**Crystals that contain barium: volume per atom and formation energy**

Calculations with CP2K at the PBE level have now been completed for 14 crystals that contain barium, and the table gives their volume per atom and formation energy. Mean atomic masses were taken from the formulas, not from the calculations.

```
crystal              volume per atom (Å³)  formation energy (eV/atom)  mean atomic mass (u)
Ba2ZnTeO6 (Fm-3m)                    14.3                      −1.840                    56
BaCa2As2 (Cmc2_1)                    31.6                      −1.132                    73
Ba3SrSn4O12 (Im-3m)                  14.8                      −2.044                    58
BaSrTa2O6 (P4/mmm)                   13.6                      −2.934                    68
BaSrTiSnO6 (Pmm2)                    13.9                      −2.584                    49
BaSrTiPbO6 (Cm)                      14.3                      −2.379                    58
BaSrTi2O6 (Cm)                       13.0                      −3.129                    42
BaSrMo2O6 (P4/mmm)                   13.3                      −2.392                    51
BaPtSi (P2_13)                       25.4                      −0.933                   120
Ba2CaReS6 (I4/m)                     25.3                      −1.297                    69
BaSrHf2O6 (P4/mmm)                   14.4                      −3.415                    68
Ba2TiPbO6 (P4mm)                     15.3                      −2.373                    63
Ba4NbSbS8 (C2/m)                     28.8                      −1.482                    73
BaZrSe3 (P6_3/mmc)                   29.7                      −1.608                    93
```

The highest formation energy in the table belongs to BaPtSi, at −0.933 eV/atom, and the lowest to BaSrHf2O6, at −3.415 eV/atom. With some exceptions, the crystals whose formation energy is higher also show a larger volume per atom.

Against this trend, BaSrMo2O6 has a higher formation energy than BaSrHf2O6 (−2.392 eV/atom and −3.415 eV/atom), but its volume per atom of 13.3 Å³ is smaller than the 14.4 Å³ of BaSrHf2O6. Another exception concerns Ba2ZnTeO6 and Ba2TiPbO6. With −1.840 eV/atom against −2.373 eV/atom, Ba2ZnTeO6 has the higher formation energy of the two, but its volume per atom (14.3 Å³) is smaller than that of Ba2TiPbO6 (15.3 Å³).